Maximum atomic spin moment and formation energy in crystals that contain iron

I ran PBEsol calculations in GPAW 26.7.0 on 15 crystals that contain iron to get their maximum atomic spin moment and formation energy. The table gives the results.

```
crystal,structure,max. spin moment of an atom (μB),formation energy (eV/atom)
Sr2TiFeO6,P4/mmm,2.3,-2.6347
LaFe2BiO6,R32,2.7,-1.8226
ZnFe2Co4Si,R-3m,2.7,-0.2633
Fe2NiPdB2,Cm,2.3,-0.1922
MnGaFeCo,F-43m,2.4,-0.1451
Fe3CoNi5Pt3,Pmm2,2.9,-0.1444
AlFe2,cubic Laves,1.6,-0.1174
Fe2CoPt,P4mm,2.8,-0.0848
Fe4N,Pm-3m,2.9,-0.0625
FeCo2Ni5,Pm,2.6,-0.0171
Fe2Co6Ni6PdPt,I-42m,2.6,-0.0112
Fe6CuSn4,R-3m,2.1,0.0937
Fe3Cu5,P4mm,2.4,0.1074
Fe3GePb2,P-6m2,2.0,0.1755
Fe2Ni,antifluorite,2.7,0.5520
```

As far as I can tell, the maximum atomic spin moment and the formation energy vary independently in this table.

Whether all of these crystals can be made is not something these calculations show. Some of them have only been proposed on paper.